**Results for crystals that contain aluminium: density, Young's modulus and mean nearest-neighbour distance**

Calculations with LDA, performed in CP2K 2026.2, provide the density, Young's modulus and mean nearest-neighbour distance of the 8 crystals that contain aluminium tabulated below.

| crystal | density (g/cm³) | Young's modulus (GPa) | mean nearest-neighbour distance (Å) |
|---|---|---|---|
| Cr3AlN (Pm-3m) | 6.211 | 328.13 | 2.029 |
| Al2GaNi2 (P3m1) | 6.181 | 233.18 | 2.383 |
| Al2Ga2SbAs3 (Pm) | 4.746 | 102.70 | 2.459 |
| Al2SbAs (R3m) | 4.114 | 91.79 | 2.495 |
| AlSb (Pa-3) | 4.774 | 87.19 | 2.616 |
| Al2GaSb3 (I-4m2) | 4.800 | 82.79 | 2.634 |
| Al2BiAs (P3m1) | 5.324 | 77.36 | 2.531 |
| AlCd (R-3m) | 6.230 | 44.75 | 2.930 |

The data suggest an inverse link between mean nearest-neighbour distance and Young's modulus, in the sense that a lower Young's modulus is mostly found together with a larger mean nearest-neighbour distance. Against this tendency, AlSb has a larger mean nearest-neighbour distance than Al2BiAs (2.616 Å and 2.531 Å) but a higher Young's modulus (87.19 GPa and 77.36 GPa). The Young's modulus ranges from 44.75 GPa for AlCd to 328.13 GPa for Cr3AlN.